## Results for crystals of space group Pmc2_1: maximum atomic spin moment and band gap on the k-point mesh

Below are 9 crystals of space group Pmc2_1. Their maximum atomic spin moment and band gap on the k-point mesh come from calculations with r2SCAN, run in VASP. These results rest on structures relaxed with PBE+U, which is another method than the one used here. A gap below 0.1 eV counts as zero. Unlike the other columns, the mean atomic mass was not computed. It is simply read off from the formula.

| crystal | max. spin moment of an atom (μB) | gap on the k-point mesh (eV) | mean atomic mass (u) |
|---|---|---|---|
| ScCoNiO4 | 1.91 | 0.0 | 32 |
| MnFeO2F2 | 4.07 | 0.0 | 30 |
| MnNi3B2O8 | 3.23 | 0.0 | 27 |
| Mn3FeAg2O8 | 4.08 | 0.3 | 40 |
| Na5VF9 | 0.97 | 0.9 | 22 |
| Na2MnTl3F9 | 2.82 | 1.6 | 59 |
| MnInTl4F9 | 4.61 | 1.7 | 77 |
| Hf2MnCdO6 | 4.54 | 2.6 | 62 |
| Mg3NiSi2O8 | 1.72 | 3.1 | 23 |

MnInTl4F9 has the largest maximum atomic spin moment in the table, 4.61 μB. At the other end, Na5VF9 has the smallest maximum atomic spin moment, 0.97 μB. Sorting the rows by maximum atomic spin moment reveals a pattern. Crystals whose maximum atomic spin moment is larger tend to have a mean atomic mass that is higher, though not in every case. Not every pair fits. Compare MnFeO2F2 (maximum atomic spin moment 4.07 μB, mean atomic mass 30 u) with Na2MnTl3F9 (maximum atomic spin moment 2.82 μB, mean atomic mass 59 u). The maximum atomic spin moment is larger for MnFeO2F2, and yet the mean atomic mass is lower. Of the crystals in the table, 6 contain manganese. These have a mean maximum atomic spin moment of 3.89 μB. The other crystals have a mean of 1.53 μB.

We should keep one limit in mind. These calculations cannot tell us whether every crystal here can actually be made, and some exist only on paper.